Crystals that contain zirconium and their calculated effective electron mass and minimum direct gap

The table below lists the effective electron mass and minimum direct gap of 10 crystals that contain zirconium. All values were calculated with GLLB-SC in GPAW. All calculations start from structures that were relaxed earlier with r2SCAN.

| crystal | structure | electron mass (mₑ) | minimum direct gap (eV) |
|---|---|---|---|
| ZrSi3O8 | Fmm2 | 1.0 | 8.947 |
| ZrSi2GeO8 | P3 | 0.8 | 8.376 |
| Zr2HfGeO8 | Cm | 1.0 | 6.441 |
| BaZrO3 | cubic perovskite | 0.6 | 6.346 |
| Sr2ZrTiO6 | Pmm2 | 1.9 | 4.923 |
| ZrSnSe2S2 | P-4 | 0.6 | 2.352 |
| ZrCoBi | half-Heusler | 1.2 | 2.201 |
| ZrSi3GeSnN8 | R3m | 0.2 | 2.175 |
| Ca2ZrSnS6 | P2_1/c | 0.6 | 1.719 |
| ZrAl2Ru | F-43m | 1.4 | 0.722 |

The minimum direct gap and the effective electron mass show no clear relation in this table. The largest effective electron mass in this set belongs to Sr2ZrTiO6 (1.9 mₑ) and the smallest to ZrSi3GeSnN8 (0.2 mₑ). ZrCoBi and ZrSi3GeSnN8 have nearly the same minimum direct gap, 2.201 eV and 2.175 eV, but clearly different effective electron mass: 1.2 mₑ against 0.2 mₑ. Not all of the crystals here are known to be makeable. Some exist only on paper, and the calculations do not settle the question.